## Comparison of crystals that contain oxygen by minimum direct gap, effective electron mass and effective hole mass

We calculated the minimum direct gap, effective electron mass and effective hole mass for 14 crystals that contain oxygen using PBE+D3(BJ) in SIESTA, and the results are gathered in the table. The crystal structures were relaxed beforehand with PBEsol, a different method from the one used for the values here. The mean atomic mass column is derived from the formula and is not a computed property.

```
crystal     structure  mean atomic mass (u)  minimum direct gap (eV)  electron mass (mₑ)  hole mass (mₑ)
MgZn2CdO4          Cm                    41                    0.879               0.177           0.575
MgZn3O4          P3m1                    36                    1.389               0.215           0.680
Mg3Zn5O8         P3m1                    33                    1.395               0.263           0.859
CuAgO            Cmcm                    62                    1.002               3.457           0.904
Na2PbO2    P2_12_12_1                    57                    2.381               0.971           1.061
InGaZnO4          R3m                    45                    1.353               0.195           1.096
SiGe3O8          C2/m                    31                    2.048               0.281           1.279
Ge3SnO8          Immm                    39                    0.985               0.198           1.345
Na2GeO2    P2_12_12_1                    30                    2.800               1.384           2.121
Al3InO6            R3                    29                    3.812               0.359           2.198
Mg2Zn2OF6        Pmmn                    28                    4.064               0.444           2.748
Mg2Hg2OF6        Pmmn                    53                    2.148               0.521           3.295
Mg2SiO4         P-3m1                    20                    4.761               0.399           3.362
Mg2SiGeO6          Cc                    25                    3.755               0.435           3.760
```

Of all entries, Mg2SiGeO6 has the largest effective hole mass (3.760 mₑ) and MgZn2CdO4 has the smallest effective hole mass (0.575 mₑ). Looking down the table, you will see that a larger minimum direct gap mostly comes with a larger effective hole mass, although not in every case. Ge3SnO8 runs against this trend. Its effective hole mass is larger than that of Mg3Zn5O8 (1.345 mₑ against 0.859 mₑ), yet its minimum direct gap is smaller (0.985 eV against 1.395 eV). Averaged over the 3 crystals that contain silicon, the effective hole mass is 2.800 mₑ, compared with 1.535 mₑ for the rest.